# Calculated minimum optical phonon frequency and longitudinal speed of sound of crystals of four elements

Using MACE, MACE-MPA-0 calculations were carried out for 9 crystals of four elements. The table holds their calculated minimum optical phonon frequency and longitudinal speed of sound. Unlike the other columns, the mean atomic mass came from the formula rather than from the calculations.

```
crystal     structure  mean atomic mass (u)  min. optical phonon at Γ (cm⁻¹)  longitudinal speed of sound (km/s)
ZnPbBi2O6          R3                    79                             77.0                                 3.5
TiMnBiAs         P3m1                    97                            105.2                                 3.9
Sr2LaTaAs4       C2/m                    99                             24.2                                 4.1
MgCdSeS          P3m1                    62                             59.0                                 4.2
LuInCu2O4       P-3m1                    60                             33.2                                 4.9
FeCo3Ni3Pt      P-4m2                    75                            117.2                                 5.6
MnNi9PtRu        P4mm                    73                             86.3                                 5.7
CoNiSiGe       Pmn2_1                    55                            122.5                                 6.0
K2TaRuO6        Fm-3m                    46                            140.4                                 6.8
```

The longitudinal speed of sound mostly fell as the mean atomic mass rose across the table. Sr2LaTaAs4 and ZnPbBi2O6 went against this tendency. Sr2LaTaAs4 had the higher mean atomic mass (99 u against 79 u), yet its longitudinal speed of sound (4.1 km/s) was higher than that of ZnPbBi2O6 (3.5 km/s). Averaged over the 3 crystals that contain nickel, the longitudinal speed of sound was 5.8 km/s, against 4.6 km/s for the rest. The calculations gave no information on whether each crystal can actually be made. Some of them exist only on paper.